**Computed outward shift of the neighbours, maximum shift of a host atom and maximum atomic spin moment for point defects in crystals that contain indium**

This entry collects 9 point defects in crystals that contain indium. For each one I list the outward shift of the neighbours, maximum shift of a host atom and maximum atomic spin moment, calculated in VASP at the PBEsol level.

```
crystal    crystal structure                                             defect  mean outward shift of neighbours (Å)  max. shift of a host atom (Å)  max. spin moment of an atom (μB)
Al3InO6                   R3         Al vacancy (site 1 of 3), cell of 39 atoms                                   0.2                           0.42                              0.33
MgGaInO4                 R3m                       Ga vacancy, cell of 27 atoms                                   0.1                           0.40                              0.52
InAgSe2                I-42d                Se-on-Ag antisite, cell of 32 atoms                                   0.1                           0.78                              0.34
In2Se3                  P6_1  Se-on-In antisite (4-fold site), cell of 30 atoms                                   0.0                           0.13                              0.26
AlInCuO4                 R3m                Al-on-Cu antisite, cell of 28 atoms                                  -0.1                           0.20                              0.46
Rb3InS3                 C2/m                       In vacancy, cell of 27 atoms                                  -0.1                           1.14                              0.24
AlGa3InP5                R3m         Ga vacancy (site 1 of 3), cell of 39 atoms                                  -0.1                           0.18                              0.18
In5As3P2                 R3m         In vacancy (site 5 of 5), cell of 29 atoms                                  -0.2                           0.32                              0.12
In5As2P3                 R3m         In vacancy (site 3 of 5), cell of 29 atoms                                  -0.3                           0.51                              0.12
```

As a rough rule, a larger outward shift of the neighbours comes with a larger maximum atomic spin moment in these crystals. Compare the Al vacancy in Al3InO6 and the Al-on-Cu antisite in AlInCuO4. The outward shift of the neighbours of the Al vacancy in Al3InO6 is larger (0.2 Å against -0.1 Å), and still its maximum atomic spin moment is smaller (0.33 μB against 0.46 μB).